# Calculated elastic constant C12 and lattice parameter a of crystals with the cubic perovskite structure

We calculated the elastic constant C12 and lattice parameter a of 17 crystals with the cubic perovskite structure. The calculations used PBEsol and were run in VASP.

```
crystal  C12 (GPa)  a (Å)
CsSnI3        4.80  6.159
CsPbBr3       6.47  5.882
RbPbBr3       6.06  5.861
KGeI3         7.09  5.790
RbSnF3       23.29  4.670
YGaRh3       44.82  4.509
CsCaF3       26.38  4.498
CsHfF3       42.99  4.383
KPtF3        57.31  4.304
KPdF3        51.86  4.223
BaZrO3       83.15  4.182
KFeF3        54.23  4.085
KNiF3        48.41  4.000
SrRuO3      117.91  3.910
SrCuH3       51.50  3.707
SrSiO3      156.75  3.658
CaLiH3        7.50  3.578
```

SrSiO3 has the highest elastic constant C12 in the table, 156.75 GPa. CsSnI3 has the lowest, 4.80 GPa. In general, a higher elastic constant C12 goes with a smaller lattice parameter a.

Compare KPtF3 with CaLiH3. The elastic constant C12 is 57.31 GPa for KPtF3 and 7.50 GPa for CaLiH3. The lattice parameter a is 4.304 Å for KPtF3 and 3.578 Å for CaLiH3, so it is larger for the crystal with the higher elastic constant C12. Consider the series KNiF3 48.41 GPa, KPdF3 51.86 GPa, KPtF3 57.31 GPa. One element moves down its group, and the elastic constant C12 goes up each time. The mean elastic constant C12 is 119.27 GPa for the 3 crystals that contain oxygen, and 30.91 GPa for the others.